Calculated Debye temperature, band gap and longitudinal speed of sound of crystals that contain phosphorus

The following table gives calculated values of Debye temperature, band gap and longitudinal speed of sound for 9 crystals that contain phosphorus. All values were obtained with PBEsol in the unnamed plane-wave code.

```
crystal	structure	elastic Debye temperature (K)	band gap (eV)	longitudinal speed of sound (km/s)
AlGaPN	P3m1	489	0.000	6.84
In3Sb2P	P3m1	212	0.000	3.77
LuPd4P2	P4_2/mnm	232	0.000	4.51
AlGaSbP	I-4m2	338	0.313	5.21
Ga4Cu2P2SeS3	C2	365	0.353	5.46
Al2Ga2SbAs2P	P2	345	0.406	5.24
GaP	R-3m	431	0.676	5.98
Al4As3P	P-43m	410	1.233	6.20
Al3GaIn2P6	P31m	399	1.434	6.11
```

At the extremes of the table are AlGaPN, whose longitudinal speed of sound of 6.84 km/s is the highest longitudinal speed of sound listed, and In3Sb2P, whose longitudinal speed of sound of 3.77 km/s is the lowest longitudinal speed of sound. As a rule, though with some exceptions, the crystals with a higher longitudinal speed of sound are also those with a higher Debye temperature.

One departure concerns Al4As3P and GaP. With a longitudinal speed of sound of 6.20 km/s, Al4As3P exceeds GaP (5.98 km/s), while its Debye temperature, at 410 K, is lower than that of GaP, at 431 K. Separating out the 3 crystals that contain antimony gives a mean longitudinal speed of sound of 4.74 km/s for this group and 5.85 km/s for the others.